# Films with (001) faces and their band gap and ionisation energy

We tabulate the band gap and ionisation energy for 10 films with (001) faces. Every entry was calculated. The method is PBEsol, and the program is Quantum ESPRESSO 7.5. A separate relaxation with PBE gave the crystal structures.

| crystal | crystal structure | film | band gap (eV) | ionisation energy (eV) |
|---|---|---|---|---|
| ZrHfO4(001) | P2_1/c | 10.8 Å | 3.528 | 6.55 |
| HfSiO4(001) | P2_1/c | 5.0 Å | 3.361 | 6.13 |
| KF(001) | rock salt | 10.8 Å | 5.268 | 6.02 |
| ZrO2(001) | I4_1/amd | 8.1 Å | 3.208 | 6.00 |
| Sr2ZrHfO6(001) | P2_1/c | 8.8 Å | 3.546 | 5.80 |
| Hg2As3I(001) | C2/c | 4.2 Å | 1.236 | 5.12 |
| ZrGeSeO3(001) | – | 11 Å, Se at the surface | 0.253 | 4.87 |
| Ge(001) | diamond | 14.4 Å, H-capped | 0.470 | 4.58 |
| SnSe(001) | rock salt | 9.0 Å | 0.316 | 4.29 |
| KNaTe(001) | Pnma | 9.4 Å | 1.808 | 3.51 |

ZrHfO4(001) has the highest ionisation energy in the table, at 6.55 eV. KNaTe(001) has the lowest, at 3.51 eV. Crystals with a larger band gap mostly have a higher ionisation energy as well. This is a tendency, not a strict rule.

KNaTe(001) and ZrGeSeO3(001) go against this tendency. KNaTe(001) has the larger band gap, 1.808 eV against 0.253 eV. Yet its ionisation energy is lower, 3.51 eV against 4.87 eV. Split the table by whether the crystals contain hafnium. The 3 that do have a mean ionisation energy of 6.16 eV. The rest have 4.91 eV.